This section reports calculated Debye temperature and mean nearest-neighbour distance for 16 crystals that contain zinc. All values were obtained with PET-OMat-S as implemented in UPET.

| crystal | structure | elastic Debye temperature (K) | mean nearest-neighbour distance (Å) |
|---|---|---|---|
| ZnCdBi4 | F222 | 99.7 | 2.89 |
| MgZnCd2Te4 | Cm | 173.2 | 2.76 |
| Zn2CdTe3 | Cm | 191.3 | 2.71 |
| ZnHgSe2 | P-4m2 | 191.4 | 2.58 |
| Zn7HgTe7Se | Pm | 202.0 | 2.65 |
| MgZnCd2Te2S2 | P1 | 214.7 | 2.52 |
| MgZn2CdSe4 | P-42m | 240.6 | 2.53 |
| Zn3Te2Se | C222 | 242.8 | 2.62 |
| ZnSnSbP | Pmm2 | 246.7 | 2.54 |
| Zn4TeSe2S | P3m1 | 259.9 | 2.47 |
| MgZnCd2S4 | Cm | 269.7 | 2.44 |
| La2Zn6Ge2Sn | Amm2 | 274.9 | 2.70 |
| CaZnCr4S8 | F-43m | 295.8 | 2.42 |
| NbVZnCdO7 | P1 | 330.8 | 1.85 |
| ZnS | P6_3mc | 357.9 | 2.36 |
| MgZnW2O8 | P2 | 437.9 | 1.92 |

There is a general tendency for the mean nearest-neighbour distance to be smaller in crystals with a higher Debye temperature. One departure from the trend concerns La2Zn6Ge2Sn and MgZnCd2Te2S2. With a Debye temperature of 274.9 K, La2Zn6Ge2Sn lies above MgZnCd2Te2S2 at 214.7 K, but its mean nearest-neighbour distance, 2.70 Å, is larger than that of MgZnCd2Te2S2, 2.52 Å. No crystal in the table exceeds the Debye temperature of MgZnW2O8, which is 437.9 K, and none falls below that of ZnCdBi4, which is 99.7 K. These results do not demonstrate that all of the crystals can be made, and some exist only as hypothetical structures.